Films that contain gallium: calculated minimum direct gap, ionisation energy and electron affinity

We computed the minimum direct gap, ionisation energy and electron affinity of 7 films that contain gallium with PBE+D3(BJ) in GPAW. The values are listed below. All structures were taken from an earlier relaxation with PBEsol.

| crystal | crystal structure | film | minimum direct gap (eV) | ionisation energy (eV) | electron affinity (eV) |
|---|---|---|---|---|---|
| Ga2O3(100) | C2/m | 6.0 Å | 2.25 | 7.173 | 4.9 |
| GaTlAsP(11-20) | R3m | 8.3 Å | 0.88 | 5.020 | 4.1 |
| GaInO3(100) | C2/m | 19.1 Å | 1.74 | 6.709 | 5.0 |
| GaP(110) | zinc blende | 11.6 Å | 1.85 | 5.282 | 4.1 |
| GaSb(110) | zinc blende | 8.6 Å | 1.02 | 4.518 | 4.0 |
| Al3GaP4(010) | Cm | 9.6 Å | 1.99 | 5.624 | 3.8 |
| GaIn2AsN2(11-20) | P3m1 | 5.4 Å | 0.53 | 4.665 | 4.5 |

At the two ends of the range in ionisation energy are Ga2O3(100), with 7.173 eV, and GaSb(110), with 4.518 eV. Looking down the table, one sees that the ionisation energy mostly follows the minimum direct gap: crystals with a larger minimum direct gap usually have a higher ionisation energy. GaP(110) is an exception to this trend: its minimum direct gap is larger than that of GaInO3(100) (1.85 eV against 1.74 eV), yet its ionisation energy is lower (5.282 eV against 6.709 eV).